Poisson's ratio and mean nearest-neighbour distance of selected crystals that contain gold

Using PET-MAD-S 1.6 within UPET 0.3.1, we calculated the Poisson's ratio and mean nearest-neighbour distance of 12 crystals that contain gold. The results are collected in the table. Values of the mean atomic mass follow from the formula of each crystal and are not calculation results.

| crystal | structure | Poisson's ratio | mean nearest-neighbour distance (Å) | mean atomic mass (u) |
|---|---|---|---|---|
| Au3Pt | Cu3Au type | 0.391 | 2.8944 | 196.50 |
| Li3AuBr4 | I4/mmm | 0.319 | 2.7143 | 67.18 |
| NaAu2 | cubic Laves | 0.335 | 2.9421 | 138.98 |
| AuSn | CsCl type | 0.478 | 3.0381 | 157.84 |
| AlAuSn2 | P-3m1 | 0.353 | 2.7649 | 115.34 |
| K3NaAu8 | P3m1 | 0.340 | 2.9864 | 143.00 |
| ScGaAu | P6_3mc | 0.308 | 2.6791 | 103.88 |
| NbAu3 | P4/mmm | 0.371 | 2.8851 | 170.95 |
| K3AuSi4 | Pmmn | 0.296 | 2.7567 | 53.33 |
| LuYAuOs | F-43m | 0.347 | 2.9895 | 162.77 |
| Ag3Au | Cu3Au type | 0.361 | 2.9186 | 130.15 |
| Mg2AgAu | Heusler | 0.333 | 2.8377 | 88.36 |

A higher Poisson's ratio is, for the most part, accompanied by a higher mean atomic mass. One departure from the trend concerns AuSn and NbAu3: the Poisson's ratio of AuSn is higher (0.478 versus 0.371), yet its mean atomic mass (157.84 u) is lower than that of NbAu3 (170.95 u). Of all entries, AuSn shows the highest Poisson's ratio, 0.478, whereas the Poisson's ratio of K3AuSi4, 0.296, is the lowest.